Below are calculated values of the bulk modulus, maximum zone-centre phonon frequency without LO shift, lattice parameter a and longitudinal speed of sound for 17 crystals of the CsCl type. The method is MACE-MPA-0, and the program is MACE.

| crystal | bulk modulus (GPa) | max. phonon at Γ, no LO shift (cm⁻¹) | a (Å) | longitudinal speed of sound (km/s) |
|---|---|---|---|---|
| AlCo | 190 | 289.39 | 2.850 | 7.5 |
| TiCo | 163 | 158.32 | 2.983 | 5.7 |
| MnW | 233 | 134.12 | 2.985 | 4.7 |
| AlRh | 204 | 261.86 | 3.001 | 6.5 |
| AlRu | 190 | 287.13 | 3.009 | 6.7 |
| AlIr | 266 | 255.96 | 3.010 | 5.6 |
| TiRu | 232 | 209.11 | 3.077 | 6.6 |
| HfCu | 121 | 119.00 | 3.231 | 3.9 |
| TaMo | 271 | 192.36 | 3.232 | 5.2 |
| NbMo | 254 | 226.14 | 3.233 | 6.1 |
| ScCu | 79 | 149.15 | 3.261 | 5.1 |
| ZrOs | 235 | 165.45 | 3.290 | 5.3 |
| InPd | 105 | 131.45 | 3.292 | 3.6 |
| ScAg | 72 | 141.86 | 3.445 | 4.3 |
| YZn | 57 | 131.28 | 3.576 | 4.2 |
| LuHg | 71 | 60.53 | 3.647 | 2.9 |
| YMg | 43 | 208.74 | 3.807 | 4.9 |

As a tendency, the maximum zone-centre phonon frequency without LO shift is higher in crystals whose longitudinal speed of sound is higher. This does not hold for every pair. TiCo and YMg go against this tendency. The longitudinal speed of sound of TiCo is higher, 5.7 km/s against 4.9 km/s. Yet its maximum zone-centre phonon frequency without LO shift is lower, 158.32 cm⁻¹ against 208.74 cm⁻¹. Likewise, TiRu has a higher longitudinal speed of sound than AlIr (6.6 km/s and 5.6 km/s). Its maximum zone-centre phonon frequency without LO shift does not follow. It is lower, with 209.11 cm⁻¹ for TiRu and 255.96 cm⁻¹ for AlIr.